### Density of states at the Fermi level, mean nearest-neighbour distance and density for a set of crystals of two elements

This table contains density of states at the Fermi level, mean nearest-neighbour distance and density of 6 crystals of two elements. The values come from PBEsol calculations run in VASP. Mean atomic mass is given for reference and is fixed by the formula of each crystal.

```
crystal  structure  DOS at the Fermi level (states/eV per atom)  mean nearest-neighbour distance (Å)  density (g/cm³)  mean atomic mass (u)
FeCo          Cmm2                                         1.04                                2.407              8.8                  57.4
Zr3C          R-3c                                         0.88                                2.285              6.4                  71.4
TaSi2     fluorite                                         0.80                                2.597              7.3                  79.0
CoSi     rock salt                                         0.66                                2.305              5.9                  43.5
Zr3O          R-3c                                         0.40                                2.249              6.9                  72.4
Sb2O5         Cmmm                                         0.09                                1.945              5.6                  46.2
```

Of all entries, TaSi2 shows the largest mean nearest-neighbour distance (2.597 Å) and Sb2O5 the smallest (1.945 Å). A larger mean nearest-neighbour distance mostly goes with a higher density of states at the Fermi level in this table. TaSi2 and FeCo do not follow this tendency. TaSi2 has the larger mean nearest-neighbour distance (2.597 Å against 2.407 Å), but its density of states at the Fermi level is lower (0.80 states/eV per atom against 1.04 states/eV per atom).